**Crystals of space group R3m that contain bismuth and their calculated density and density of states near the Fermi level**

Each of the 9 crystals of space group R3m that contain bismuth in the table was calculated with PBEsol using the unnamed code, and the columns give their density and density of states near the Fermi level.

| crystal | density (g/cm³) | DOS within 0.2 eV of the Fermi level (states/eV per atom) |
|---|---|---|
| Al4GaBiAs4 | 4.7 | 0.063 |
| AlInBiP | 5.6 | 0.232 |
| Cd2BiCl | 5.7 | 0.209 |
| Li4InAg2Bi | 6.6 | 0.254 |
| AlGa3Bi4 | 7.0 | 0.077 |
| AlBiSbAs | 7.3 | 0.515 |
| Ga3InBBi5 | 7.5 | 0.162 |
| GaBiSbAs | 8.0 | 0.538 |
| InBiSbAs | 8.0 | 0.573 |

The 3 crystals that contain antimony have a mean density of 7.8 g/cm³, compared with 6.2 g/cm³ for the rest. If the crystals are compared in pairs, the one with the higher density of states near the Fermi level mostly has the higher density too. AlInBiP and AlGa3Bi4 go against this trend. AlInBiP has the higher density of states near the Fermi level of the two (0.232 states/eV per atom against 0.077 states/eV per atom), yet its density, 5.6 g/cm³, is lower than that of AlGa3Bi4, 7.0 g/cm³.